Each row holds one of 9 crystals that contain platinum. The columns give bulk modulus, mean nearest-neighbour distance, shear modulus and density. The values come from calculations with PBEsol in VASP 6.6.1.

```
crystal	structure	bulk modulus (GPa)	mean nearest-neighbour distance (Å)	shear modulus (GPa)	density (g/cm³)
Rb4PdPtC4	C2/m	37.58	2.1530	16.3	4.457
PtSn3SeS7	R3m	42.01	2.4722	27.6	5.144
Cs2PtI6	Fm-3m	11.03	2.9681	6.0	5.652
Al5Ni4Pt	P4/mmm	178.70	2.4982	68.8	7.658
TaAlCoPt	P4mm	230.91	2.5310	109.8	14.026
PtRu5	Pmmn	339.35	2.6170	178.0	14.272
Cr2Pd3Pt3	Fmmm	231.39	2.7173	102.7	14.741
Pt3Ru	Cu3Au type	303.38	2.7420	121.6	19.544
LiPt7	Fm-3m	256.12	2.7392	94.8	19.603
```

Crystals with a higher shear modulus mostly have a higher bulk modulus as well. The rule has exceptions. Compare TaAlCoPt with LiPt7. The shear modulus of TaAlCoPt is higher: 109.8 GPa against 94.8 GPa. The bulk modulus of TaAlCoPt is lower: 230.91 GPa against 256.12 GPa. At 178.0 GPa, PtRu5 has the highest shear modulus in the table. At the other end stands Cs2PtI6, with 6.0 GPa.